The data cover 8 crystals of space group P31m that contain nitrogen. For each one the table gives the formation energy, lattice parameter c, band gap and mean nearest-neighbour distance. We calculated them with PBE, using CP2K.

| crystal | formation energy (eV/atom) | c (Å) | band gap (eV) | mean nearest-neighbour distance (Å) |
|---|---|---|---|---|
| Al2GaIn3N6 | -0.41 | 5.5424 | 0.7 | 1.98 |
| Zr3Hf2NbC3N3 | -1.22 | 5.5218 | 0.0 | 2.26 |
| Zr3HfNb2C3N3 | -1.15 | 5.5019 | 0.0 | 2.26 |
| Al3Ga2InN6 | -0.83 | 5.2580 | 2.0 | 1.94 |
| B6Sb2PN3 | 0.51 | 5.2229 | 0.0 | 1.77 |
| B6SbP2N3 | 0.13 | 5.0408 | 0.0 | 1.74 |
| B6As2PN3 | 0.02 | 4.9800 | 0.2 | 1.72 |
| B6AsP2N3 | -0.13 | 4.9246 | 0.6 | 1.71 |

Among these crystals, the lattice parameter c of Al2GaIn3N6 is largest, at 5.5424 Å. The lattice parameter c of B6AsP2N3 is smallest, at 4.9246 Å. In most cases, the lattice parameter c is larger where the mean nearest-neighbour distance is larger. This is a tendency, not a rule.

Compare Zr3HfNb2C3N3 and Al2GaIn3N6. Zr3HfNb2C3N3 has the larger mean nearest-neighbour distance, 2.26 Å against 1.98 Å. But its lattice parameter c is smaller, 5.5019 Å against 5.5424 Å. 4 crystals in the table contain boron. Their mean lattice parameter c is 5.0421 Å, against 5.4560 Å for the rest.